# Calculated band gap and mean nearest-neighbour distance of films that contain tellurium

The table below collects the band gap and mean nearest-neighbour distance for 12 films that contain tellurium. Every value comes from an r2SCAN calculation carried out in VASP.

```
crystal           crystal structure    film  band gap (eV)  mean nearest-neighbour distance (Å)
BaTeO3(001)                  P2_1/m  13.5 Å           3.03                               2.0468
Zn5Te4Se(010)                    Cm   6.4 Å           1.99                               2.5258
Ge6TeSe5(010)                    Cm  11.9 Å           1.01                               2.5276
ZnTe(110)               zinc blende   8.6 Å           2.33                               2.5976
ZnCdHgTe3(11-20)               P3m1   9.0 Å           1.53                               2.7006
Mg4HgTe5(100)                   I-4   5.1 Å           2.29                               2.7033
MgTe(110)                 rock salt   4.2 Å           1.99                               2.7189
HgTe(10-10)                wurtzite   8.0 Å           0.96                               2.7744
In2TeSe(11-20)                 R-3m   4.2 Å           0.00                               2.7943
SnPbTeSe(100)                P4/nmm   8.8 Å           0.78                               2.8916
SnTe(110)                 rock salt  11.3 Å           0.00                               3.0644
Cs2TeI6(111)                  Fm-3m  13.4 Å           1.78                               3.2076
```

The mean nearest-neighbour distance is largest for Cs2TeI6(111), with 3.2076 Å, and smallest for BaTeO3(001), with 2.0468 Å. The band gaps and mean nearest-neighbour distances in the table broadly move in opposite directions, so that a crystal with a larger band gap usually has a smaller mean nearest-neighbour distance. An example that runs the other way is MgTe(110), whose band gap of 1.99 eV is larger than the 1.01 eV of Ge6TeSe5(010), while its mean nearest-neighbour distance, 2.7189 Å, is larger than the 2.5276 Å found for Ge6TeSe5(010).